This table gives the formation energy, band gap and lattice parameter c of 13 crystals of space group Cmmm, as obtained from PBE+D3(BJ) calculations carried out in the unnamed plane-wave code. No calculation is needed for the mean atomic mass, which follows from the formula. Band gaps calculated with PBE+D3(BJ) are usually smaller than measured ones.

```json
[
  {"crystal": "Ga2CdAs2", "formation energy (eV/atom)": 0.098, "band gap (eV)": 0.000, "mean atomic mass (u)": 80, "c (Å)": 2.708},
  {"crystal": "AlAuF4", "formation energy (eV/atom)": -2.301, "band gap (eV)": 0.593, "mean atomic mass (u)": 50, "c (Å)": 2.837},
  {"crystal": "Ga2CdSb2", "formation energy (eV/atom)": 0.134, "band gap (eV)": 0.000, "mean atomic mass (u)": 99, "c (Å)": 2.947},
  {"crystal": "GaAuF4", "formation energy (eV/atom)": -1.714, "band gap (eV)": 0.295, "mean atomic mass (u)": 57, "c (Å)": 2.969},
  {"crystal": "Ga2CdPb2", "formation energy (eV/atom)": 0.178, "band gap (eV)": 0.000, "mean atomic mass (u)": 133, "c (Å)": 3.072},
  {"crystal": "Ga2CdBi2", "formation energy (eV/atom)": 0.155, "band gap (eV)": 0.000, "mean atomic mass (u)": 134, "c (Å)": 3.078},
  {"crystal": "AuBiH4", "formation energy (eV/atom)": 0.447, "band gap (eV)": 0.000, "mean atomic mass (u)": 68, "c (Å)": 3.165},
  {"crystal": "ScAuF4", "formation energy (eV/atom)": -2.562, "band gap (eV)": 0.861, "mean atomic mass (u)": 53, "c (Å)": 3.193},
  {"crystal": "InAuF4", "formation energy (eV/atom)": -1.617, "band gap (eV)": 0.000, "mean atomic mass (u)": 65, "c (Å)": 3.347},
  {"crystal": "AuBiF4", "formation energy (eV/atom)": -1.526, "band gap (eV)": 0.516, "mean atomic mass (u)": 80, "c (Å)": 3.767},
  {"crystal": "AuBiCl4", "formation energy (eV/atom)": -0.674, "band gap (eV)": 0.846, "mean atomic mass (u)": 91, "c (Å)": 4.009},
  {"crystal": "LiBiBr2Cl2", "formation energy (eV/atom)": -1.287, "band gap (eV)": 2.629, "mean atomic mass (u)": 74, "c (Å)": 4.025},
  {"crystal": "AuBiBr4", "formation energy (eV/atom)": -0.588, "band gap (eV)": 0.477, "mean atomic mass (u)": 121, "c (Å)": 4.128}
]
```

At the two ends of the range in formation energy are AuBiH4, with 0.447 eV/atom, and ScAuF4, with -2.562 eV/atom. In most cases, a higher mean atomic mass goes together with a higher formation energy. A comparison of AuBiBr4 with AuBiH4 runs against this tendency: AuBiBr4 has a higher mean atomic mass (121 u against 68 u), and yet its formation energy, -0.588 eV/atom, is lower than the 0.447 eV/atom of AuBiH4. For the 5 crystals that contain fluorine, the mean formation energy comes to -1.944 eV/atom. The other crystals give a mean of -0.192 eV/atom. The series AuBiF4 -1.526 eV/atom, AuBiCl4 -0.674 eV/atom, AuBiBr4 -0.588 eV/atom differs in a single element, taken from successive rows of one group, and the formation energy grows steadily along it.